# Table of elastic constant C12, minimum optical phonon frequency, elastic constant C11 and elastic constant C44 for crystals that contain nitrogen

This step of the workflow collects the elastic constant C12, minimum optical phonon frequency, elastic constant C11 and elastic constant C44 of 6 crystals that contain nitrogen, each calculated with SevenNet-0 using SevenNet.

| crystal | structure | C12 (GPa) | min. optical phonon at Γ (cm⁻¹) | C11 (GPa) | C44 (GPa) |
|---|---|---|---|---|---|
| ZrNbV2N4 | P4/mmm | 347.29 | -53 | 403.8 | 20 |
| HfV3CN3 | P4mm | 279.70 | 45 | 373.2 | 6 |
| CdSiSbN | P3m1 | 43.37 | 51 | 74.5 | 5 |
| Sn3N4 | P6_3/m | 91.24 | 54 | 142.7 | 20 |
| YAlIn2N4 | P3m1 | 89.76 | 57 | 180.6 | 33 |
| Li16Sb2N8O | R-3 | 37.03 | 117 | 146.1 | 66 |

The highest elastic constant C44 in the table belongs to Li16Sb2N8O (66 GPa), and the lowest to CdSiSbN (5 GPa). Across most of the table, the crystals with a higher minimum optical phonon frequency are also the ones with a higher elastic constant C44. ZrNbV2N4 and CdSiSbN are one counterexample. The minimum optical phonon frequency of CdSiSbN (51 cm⁻¹) is higher than that of ZrNbV2N4 (-53 cm⁻¹), but the elastic constant C44 of CdSiSbN (5 GPa) is lower than that of ZrNbV2N4 (20 GPa). A frequency below zero in the phonon table is the usual way of writing an imaginary frequency, and it signals that the structure is not stable in this form. Not every crystal considered here is necessarily one that can be made, and calculations like these do not settle the question. Some exist only on paper.